The 6 crystals of space group P-4m2 that contain arsenic considered here were each calculated with LDA, using SIESTA 5.4.2, and their elastic constant C12 and lattice parameter a are collected in the table.

| crystal | C12 (GPa) | a (Å) |
|---|---|---|
| Al2SbAs | 26.4 | 4.17 |
| B2AsP | 25.3 | 3.28 |
| In2AsP | 30.3 | 4.22 |
| Al2AsP | 32.7 | 3.93 |
| Ga2AsP | 28.0 | 3.91 |
| B2SbAs | 21.2 | 3.53 |

Crystals with a larger lattice parameter a tend to have a higher elastic constant C12 as well, although the trend is not without exceptions. Al2SbAs and Al2AsP go against this tendency. Al2SbAs has the larger lattice parameter a of the two (4.17 Å against 3.93 Å). Yet its elastic constant C12 is lower: 26.4 GPa against 32.7 GPa.